**Point defects in crystals that contain tellurium: substitution energy, distance to the site's neighbours and density of states near the Fermi level**

This table holds calculated values of substitution energy, distance to the site's neighbours and density of states near the Fermi level for 8 point defects in crystals that contain tellurium. The calculations used r2SCAN and were run in VASP 6.6.1.

| crystal | crystal structure | defect | substitution energy (eV) | mean distance to neighbours (Å) | DOS within 0.4 eV of the Fermi level (states/eV per atom) |
|---|---|---|---|---|---|
| CdSiTeC | R3m | In-doped, cell of 28 atoms | -0.68 | 2.231 | 0.18 |
| GaInTe2 | R-3m | Pd-doped, cell of 28 atoms | -0.08 | 2.856 | 0.35 |
| GaIn2Te2Se | P3m1 | Si-doped, cell of 24 atoms | 1.09 | 2.848 | 0.36 |
| Tl5Te3 | I4/mcm | P-doped, cell of 32 atoms | 1.85 | 3.439 | 0.40 |
| PtBiTe | P2_13 | Se-doped, cell of 24 atoms | 0.04 | 2.753 | 0.43 |
| PdTe | NiAs type | Cl-doped, cell of 32 atoms | -0.06 | 2.901 | 0.52 |
| RhTe2 | Pa-3 | As-doped, cell of 24 atoms | -0.10 | 2.620 | 0.59 |
| LaTe | rock salt | Cl-doped, cell of 32 atoms | 0.47 | 3.167 | 0.69 |

P-doped Tl5Te3 reaches the largest distance to the site's neighbours in the table (3.439 Å), while In-doped CdSiTeC has the smallest (2.231 Å). The distance to the site's neighbours and the substitution energy tend to move together. Where the distance to the site's neighbours is larger, the substitution energy is mostly higher too.

An exception appears between Pd-doped GaInTe2 (distance to the site's neighbours 2.856 Å, substitution energy -0.08 eV) and Se-doped PtBiTe (distance to the site's neighbours 2.753 Å, substitution energy 0.04 eV). The distance to the site's neighbours is larger for Pd-doped GaInTe2, but its substitution energy is lower. The comparison of Cl-doped PdTe with Si-doped GaIn2Te2Se gives one more exception. With 2.901 Å, the distance to the site's neighbours of Cl-doped PdTe is larger than the 2.848 Å of Si-doped GaIn2Te2Se, but the substitution energy of Cl-doped PdTe is lower, -0.06 eV against 1.09 eV. Pd-doped GaInTe2 and Si-doped GaIn2Te2Se nearly match in distance to the site's neighbours (2.856 Å and 2.848 Å). In substitution energy they are clearly apart, with -0.08 eV for Pd-doped GaInTe2 and 1.09 eV for Si-doped GaIn2Te2Se.